Calculated formation energy and density of states near the Fermi level for crystals of space group Imm2

Listed here are the formation energy and density of states near the Fermi level of 12 crystals of space group Imm2. All values were obtained from PBEsol calculations run in VASP.

| crystal | formation energy (eV/atom) | DOS within 0.2 eV of the Fermi level (states/eV per atom) |
|---|---|---|
| ZrSi4Ge5 | 0.17 | 0.3 |
| TaNb2CN2 | -1.04 | 0.4 |
| Cu2SnS3 | -0.37 | 0.1 |
| Sc3CoB2C2 | -0.39 | 0.6 |
| TaSi2SnC2 | 0.28 | 0.4 |
| Al2Ga3Sb4N | -0.01 | 0.1 |
| Ga5P3N2 | -0.32 | 0.0 |
| ZrMoP2 | -1.03 | 0.3 |
| FeCoTe2 | -0.06 | 0.9 |
| Zr2SeS | -1.61 | 0.1 |
| Hg2SnTeS2 | -0.19 | 0.3 |
| Ge9Pb | 0.08 | 0.1 |

Of all entries, TaSi2SnC2 has the highest formation energy, at 0.28 eV/atom, while Zr2SeS has the lowest formation energy, at -1.61 eV/atom. No consistent tendency linking density of states near the Fermi level to formation energy can be made out from these data. Of the crystals listed, 3 contain zirconium. Their mean formation energy is -0.82 eV/atom, against -0.22 eV/atom for the remainder.